For 7 crystals that contain oxygen, we calculated the mean nearest-neighbour distance and density with SevenNet-0+D3(BJ) in SevenNet 0.13.0, and the results are gathered in the table below. The mean atomic mass is not a calculated result. It follows directly from the chemical formula.

```
crystal	structure	mean nearest-neighbour distance (Å)	mean atomic mass (u)	density (g/cm³)
MgIn2O4	Imma	2.10	45.42	5.904
SiO2	P6_322	1.62	20.03	2.121
HfSiO4	F-43m	1.68	45.10	3.228
NbInO4	Imm2	1.94	45.29	3.569
TiO2	P4_2/mnm	1.96	26.62	4.208
AlGaIn2O6	Cm	1.95	42.23	5.911
LaInO3	R-3c	2.20	60.35	7.062
```

There is a general tendency for the mean nearest-neighbour distance to be larger in crystals whose density is higher. Compare AlGaIn2O6 with MgIn2O4. Although the density of AlGaIn2O6 (5.911 g/cm³) is higher than that of MgIn2O4 (5.904 g/cm³), the mean nearest-neighbour distance of AlGaIn2O6 (1.95 Å) is smaller than that of MgIn2O4 (2.10 Å). The mean nearest-neighbour distance ranges from 1.62 Å for SiO2 up to 2.20 Å for LaInO3.